### Results for crystals of two elements, minimum direct gaps

Below, the minimum direct gaps of 19 crystals of two elements are shown. These values were obtained from mBJ calculations in VASP. Before these calculations, the structures had been relaxed with r2SCAN. The mean atomic mass is not a result of the calculations. It follows from the formula.

```
crystal               mean atomic mass (u)  minimum direct gap (eV)
TiO2 (P3_121)                        26.62                     4.40
MgSe (R3m)                           51.64                     4.06
WO3 (P-42_1m)                        57.96                     2.31
SiO2 (C2/c)                          20.03                     8.70
SnTe (rock salt)                    123.16                     0.25
Au2O3 (Fdd2)                         88.39                     2.05
AlO (I4/mmm)                         21.49                     4.79
SnS (Pnma)                           75.38                     1.60
Ag2S (Cmcm)                          82.60                     1.94
HfO2 (P2_1/c)                        70.16                     5.78
Mg2Pb (antifluorite)                 85.27                     0.59
PbTe (NiAs type)                    167.40                     0.61
HfO2 (P4_2/nmc)                      70.16                     6.47
CaCl2 (Pnnm)                         36.99                     6.69
AlAs (Pa-3)                          50.95                     0.99
Ga2O3 (C2/m)                         37.49                     4.56
Ge3N4 (P31c)                         39.13                     3.79
MgSe (rock salt)                     51.64                     3.72
SiGe5 (Imm2)                         65.21                     1.40
```

The minimum direct gap ranges from 0.25 eV for SnTe to 8.70 eV for SiO2. Crystals with a larger minimum direct gap mostly have a lower mean atomic mass. This is a tendency, not a strict rule.

HfO2 (P4_2/nmc) is an exception. Its minimum direct gap is larger than that of Ge3N4 (6.47 eV against 3.79 eV). Yet its mean atomic mass, 70.16 u, is higher than that of Ge3N4, 39.13 u. If only the 8 crystals that contain oxygen are taken, the mean minimum direct gap is 4.88 eV. For the others, the mean is 2.33 eV.